Below are 11 point defects in crystals that contain calcium with their gap between filled and empty levels, distance to the site's neighbours and maximum atomic spin moment. All values were calculated with r2SCAN in the unnamed code.

```
crystal,crystal structure,defect,gap between filled and empty levels (eV),mean distance to neighbours (Å),max. spin moment of an atom (μB)
Ca3SiO5,R3m,"N-doped, cell of 27 atoms",0.0,1.737,0.5
CaZnO2,P3m1,"Ag-doped, cell of 48 atoms",0.0,2.232,0.3
CaSb2O6,P-31m,2.08% N,2.3,2.068,0.7
CaMo2PbO8,I-4,3.12% Cl,1.0,2.389,0.4
Ca2SnO4,Pbam,"V-doped, cell of 28 atoms",1.5,2.000,0.8
CaFe2Si4O12,C2,"F-doped, cell of 38 atoms",0.0,1.634,3.9
Ca2Ta2O7,Fd-3m,"P-doped, cell of 44 atoms",0.5,2.375,0.5
Ca2NCl,R-3m,"Si-doped, cell of 28 atoms",0.5,2.773,0.3
CaMoO4,I4_1/a,"Sc-doped, cell of 48 atoms",0.0,2.275,0.2
Ca2VO3,C2/m,"Cr-doped, cell of 48 atoms",1.1,2.225,3.3
CaGe2O5,Pbam,"P-doped, cell of 32 atoms",1.1,2.222,0.4
```

The table suggests that the maximum atomic spin moment tends to be smaller in crystals whose distance to the site's neighbours is larger, at least as a rule. Cr-doped Ca2VO3 goes against this: its distance to the site's neighbours is larger than that of N-doped Ca3SiO5 (2.225 Å against 1.737 Å), yet its maximum atomic spin moment is larger (3.3 μB against 0.5 μB). The maximum atomic spin moment is largest for F-doped CaFe2Si4O12, at 3.9 μB, and smallest for Sc-doped CaMoO4, at 0.2 μB. Compare Cr-doped Ca2VO3 and P-doped CaGe2O5: nearly equal in distance to the site's neighbours (2.225 Å, 2.222 Å), yet clearly apart in maximum atomic spin moment (3.3 μB, 0.4 μB).